## Computed Fermi velocity, formation energy and mean nearest-neighbour distance of crystals of two elements

Listed below are 18 crystals of two elements together with their Fermi velocity, formation energy and mean nearest-neighbour distance. These quantities were computed with TPSS, and the calculations were run in VASP.

| crystal | mean Fermi velocity (×10⁵ m/s) | formation energy (eV/atom) | mean nearest-neighbour distance (Å) |
|---|---|---|---|
| MnNi3 (Cu3Au type) | 2.7 | -0.124 | 2.49 |
| ZnHg3 (Cu3Au type) | 12.1 | 0.101 | 3.12 |
| BiSb (zinc blende) | 5.2 | 0.289 | 3.08 |
| NbMo3 (Cu3Au type) | 3.6 | 0.452 | 2.86 |
| BaSi2 (CdI2 type) | 5.9 | -0.410 | 2.72 |
| NiW3 (Cu3Au type) | 5.3 | 0.197 | 2.75 |
| Zr2Cd (I4/mmm) | 3.4 | -0.132 | 3.07 |
| MoN (rock salt) | 5.9 | -0.050 | 2.17 |
| Hf2Cd (I4/mmm) | 3.6 | -0.093 | 3.05 |
| SrGa2 (P6/mmm) | 5.4 | -0.521 | 2.82 |
| LaGa2 (P6/mmm) | 4.9 | -0.735 | 2.76 |
| AgMo3 (Cu3Au type) | 6.3 | 0.403 | 2.81 |
| RuSi (P6_3/mmc) | 4.5 | 0.086 | 2.34 |
| HfN (wurtzite) | 4.1 | -1.298 | 2.12 |
| SiPb3 (R3m) | 6.0 | 0.500 | 2.80 |
| AlAg (CsCl type) | 8.1 | 0.032 | 2.78 |
| CaSi2 (CdI2 type) | 6.5 | -0.399 | 2.61 |
| TiAg3 (Cu3Au type) | 2.5 | 0.216 | 2.91 |

Of all the entries, ZnHg3 shows the highest Fermi velocity (12.1 ×10⁵ m/s), while TiAg3 shows the lowest Fermi velocity (2.5 ×10⁵ m/s). The formation energy does not follow the Fermi velocity in any recognizable way across the crystals listed. The crystals BaSi2 and SiPb3 are almost equal in Fermi velocity (5.9 ×10⁵ m/s and 6.0 ×10⁵ m/s) but distinctly different in formation energy (-0.410 eV/atom and 0.500 eV/atom).